For 14 crystals of space group C2/m that contain sulfur, effective electron mass and mean nearest-neighbour distance were calculated with PBE+D3(BJ) using GPAW 26.7.0. The results are given below.

| crystal | electron mass (mₑ) | mean nearest-neighbour distance (Å) |
|---|---|---|
| Bi4TeS5 | 0.191 | 2.8003 |
| Sn3Se4S2 | 0.303 | 2.6453 |
| In2SeS | 0.254 | 2.6052 |
| HfSeS | 0.514 | 2.5772 |
| ZrSn2S6 | 0.663 | 2.5623 |
| HfSn2S6 | 0.708 | 2.5599 |
| InS | 0.284 | 2.5489 |
| PtSn3S8 | 0.544 | 2.5023 |
| Ga3Te2S | 0.263 | 2.4886 |
| BiS2 | 0.357 | 2.4687 |
| HfPtS4 | 0.382 | 2.4448 |
| CdSbS3 | 0.208 | 2.4280 |
| Ga3SeS2 | 0.165 | 2.3803 |
| ZnPS3 | 0.288 | 2.1410 |

The largest value of effective electron mass is found for HfSn2S6, the smallest for Ga3SeS2. The two values are 0.708 mₑ and 0.165 mₑ. Sorting the entries by effective electron mass does not produce any recognizable order in mean nearest-neighbour distance. Splitting the table into the 4 crystals that contain tin and the remainder gives mean effective electron masses of 0.554 mₑ and 0.291 mₑ, respectively.